### Surface energy and mean nearest-neighbour distance in a set of films with (010) faces that contain phosphorus

This table gathers calculated surface energy and mean nearest-neighbour distance for 10 films with (010) faces that contain phosphorus. The calculations were done in UPET with PET-OMat-S.

```
crystal           crystal structure    film  surface energy (J/m²)  mean nearest-neighbour distance (Å)
Nb2AsP(010)                    Imm2   8.5 Å                    2.4                                2.532
MnCoP(010)                     Pnma   5.1 Å                    2.1                                2.255
ZrHfNiP(010)                 P2_1/m   3.6 Å                    2.0                                2.440
WP2(010)                       C2/m   9.4 Å                    1.7                                2.382
Al2GaP3(010)                   Imm2   5.8 Å                    1.0                                2.355
Al3Ga2As3P2(010)                 Cm   5.9 Å                    0.7                                2.394
AlBPN(010)                       Cm   7.7 Å                    0.7                                1.750
GaAlP2(010)                  Pmc2_1  20.2 Å                    0.6                                2.359
ZnSiAsP(010)                     Cc   3.9 Å                    0.6                                2.272
Sr3P4(010)                     Fdd2   8.6 Å                    0.5                                2.586
```

The surface energy does not follow the mean nearest-neighbour distance in any obvious direction for this set. Sr3P4(010) has the largest mean nearest-neighbour distance here, 2.586 Å, while AlBPN(010) has the smallest mean nearest-neighbour distance, 1.750 Å. WP2(010) and Al3Ga2As3P2(010) have nearly the same mean nearest-neighbour distance (2.382 Å and 2.394 Å) but clearly different surface energies: 1.7 J/m² and 0.7 J/m².